# Density of states near the Fermi level, outward shift of the neighbours and defect formation energy for point defects in crystals that contain selenium

The density of states near the Fermi level, outward shift of the neighbours and defect formation energy of 8 point defects in crystals that contain selenium in this table come from PBE+D3(BJ) calculations in VASP.

| crystal | crystal structure | defect | DOS within 0.4 eV of the Fermi level (states/eV per atom) | mean outward shift of neighbours (Å) | defect formation energy (eV) |
|---|---|---|---|---|---|
| TiSnSe4 | P-3m1 | Ti vacancy, cell of 23 atoms | 0.3 | -0.09 | 4.993 |
| TiMoSe4 | P-6m2 | Se vacancy (next to 3 Ti), cell of 23 atoms | 0.3 | 0.25 | 1.750 |
| NbW3Se8 | Pmm2 | Nb-on-Se antisite (site 2 of 4), cell of 24 atoms | 0.2 | 0.01 | 3.153 |
| TiSn2Se6 | R-3 | Ti-on-Sn antisite, cell of 36 atoms | 0.4 | -0.15 | -2.337 |
| Hf3Ti2Te4Se6 | P3m1 | Hf vacancy (site 2 of 3), cell of 44 atoms | 0.4 | -0.06 | 6.714 |
| NbVSe4 | P-6m2 | V vacancy, cell of 23 atoms | 0.7 | -0.01 | 3.789 |
| Sn2TeSeS2 | P3m1 | Sn vacancy (next to 3 S and 3 Te), cell of 23 atoms | 0.2 | -0.19 | 2.065 |
| Pt3Se4S2 | C2/m | Pt vacancy (next to 4 S and 2 Se), cell of 26 atoms | 0.4 | 0.06 | 3.079 |

Outward shift of the neighbours ranges from -0.19 Å for the Sn vacancy in Sn2TeSeS2 to 0.25 Å for the Se vacancy in TiMoSe4. No clear trend links the outward shift of the neighbours to the density of states near the Fermi level in these crystals. Among the 3 crystals that contain tin, the mean outward shift of the neighbours is -0.14 Å. Among the others it is 0.05 Å. Neutral defects only. Atoms are exchanged with the pure elements.